## Band gap and maximum atomic spin moment of crystals that contain oxygen

I ran PBEsol calculations in VASP on 6 crystals that contain oxygen to get their band gap and maximum atomic spin moment. The table gives the results. The crystal structures were relaxed beforehand with PBE, not with the method used here. Mean atomic masses follow from the formulas and are given here only for comparison.

```
crystal    structure  band gap (eV)  max. spin moment of an atom (μB)  mean atomic mass (u)
MnO        NiAs type           0.76                              4.19                 35.47
NbFeO4         I-4m2           0.76                              3.72                 35.46
La2MnNiO6      Fm-3m           0.37                              2.91                 48.74
Na4IrRuO6         C2           0.16                              1.51                 40.10
La2TiFeO6      Fm-3m           0.00                              3.61                 47.75
Y2AlFeO6       Fm-3m           0.00                              0.88                 35.66
```

I see the band gap and the maximum atomic spin moment rising together in most cases: a crystal with a larger band gap usually has a larger maximum atomic spin moment. Compare Na4IrRuO6 with La2TiFeO6: the first has the larger band gap (0.16 eV against 0.00 eV) and still the smaller maximum atomic spin moment (1.51 μB against 3.61 μB). As a rule, band gaps from PBEsol fall short of the measured ones.